For 6 films with (010) faces, the table gives density of states near the Fermi level and work function as calculated with revPBE in VASP. The structures were relaxed beforehand with PBEsol.

| crystal | crystal structure | film | DOS within 0.2 eV of the Fermi level (states/eV per atom) | work function (eV) |
|---|---|---|---|---|
| HfTiW2O8(010) | Cmmm | 10.3 Å | 0.5 | 4.498 |
| WP2(010) | Cmc2_1 | 16.7 Å | 0.3 | 4.808 |
| Pt2Se3S(010) | Cm | 7.4 Å | 0.6 | 5.127 |
| Ti2SiGe(010) | P-6m2 | 7.0 Å | 1.1 | 3.273 |
| YNi(010) | Pnma | 6.1 Å | 0.7 | 3.366 |
| Nb2AsP(010) | Imm2 | 6.8 Å | 0.6 | 4.471 |

As a rule, where the density of states near the Fermi level is higher, the work function is smaller. Compare Pt2Se3S(010) with HfTiW2O8(010): density of states near the Fermi level 0.6 states/eV per atom against 0.5 states/eV per atom, work function 5.127 eV against 4.498 eV. The density of states near the Fermi level of Pt2Se3S(010) is higher, and still its work function is larger. The highest density of states near the Fermi level in the table belongs to Ti2SiGe(010), 1.1 states/eV per atom, the lowest to WP2(010), 0.3 states/eV per atom.